Crystals that contain nitrogen: density and volume per atom

The table lists the density and volume per atom of 13 crystals that contain nitrogen. All values were calculated with BLYP in VASP.

| crystal | structure | density (g/cm³) | volume per atom (Å³) |
|---|---|---|---|
| Al2PN | R-3m | 3.278 | 12.53 |
| Ti2NbN3 | P-3m1 | 6.159 | 10.37 |
| TaNbCN | P4/mmm | 10.786 | 11.54 |
| MgSnN2 | P3m1 | 4.746 | 14.96 |
| HfMo2N | Cmmm | 10.482 | 15.22 |
| Zr2CN | R3m | 5.275 | 16.41 |
| YSc4N5 | I4/mmm | 4.466 | 12.60 |
| YScAlN3 | Imm2 | 4.639 | 12.10 |
| AlN | wurtzite | 3.143 | 10.83 |
| NbN | WC type | 7.689 | 11.54 |
| Hf3NbN4 | Pmmm | 11.887 | 11.95 |
| ZnSnN2 | P3m1 | 5.971 | 14.75 |
| Zr2CN | P4/mmm | 6.641 | 13.03 |

Within this set, the volume per atom does not follow the density in any evident way. The relation used here is simple. Density equals the mean atomic mass in u divided by the volume per atom in Å³, times 1.6605 for a result in g/cm³. The density of Hf3NbN4 is the highest in this set, at 11.887 g/cm³. At the other end, AlN has a density of 3.143 g/cm³. BLYP usually gives volumes slightly larger than measured ones. The densities are therefore slightly too low.